I ran 9 films that contain niobium through VASP 6.6.1 at the optB88-vdW level. The table gives their density of states near the Fermi level and work function. Before these runs, the structures were relaxed with a different method, PBE.

```
crystal          crystal structure                     film  DOS within 0.2 eV of the Fermi level (states/eV per atom)  work function (eV)
TaNb(010)                     Cmme                    9.4 Å                                                       1.42                4.86
NbMo(100)                     Cmmm                    9.7 Å                                                       1.31                4.05
TaNbC(11-20)                  P3m1                    6.3 Å                                                       0.96                3.85
NbW2Mo4(001)                     –  10 Å, Nb at the surface                                                       0.88                3.73
Nb2AsP(010)                   Imm2                    6.9 Å                                                       0.61                4.85
Ta4Nb2V3C9(001)                  –  14 Å, Nb at the surface                                                       0.59                4.06
Nb2SiC(110)                 P4/mmm                    4.8 Å                                                       0.53                4.74
NbN(10-10)               NiAs type                   10.3 Å                                                       0.52                4.00
TaNbN2(11-20)                P-6m2                    8.9 Å                                                       0.37                4.28
```

In this set, density of states near the Fermi level and work function look unrelated. For Nb2AsP(010) the work function is 4.85 eV, for TaNb(010) it is 4.86 eV, so nearly the same. The density of states near the Fermi level is 0.61 states/eV per atom for Nb2AsP(010) but 1.42 states/eV per atom for TaNb(010). The density of states near the Fermi level ranges from 0.37 states/eV per atom for TaNbN2(11-20) to 1.42 states/eV per atom for TaNb(010).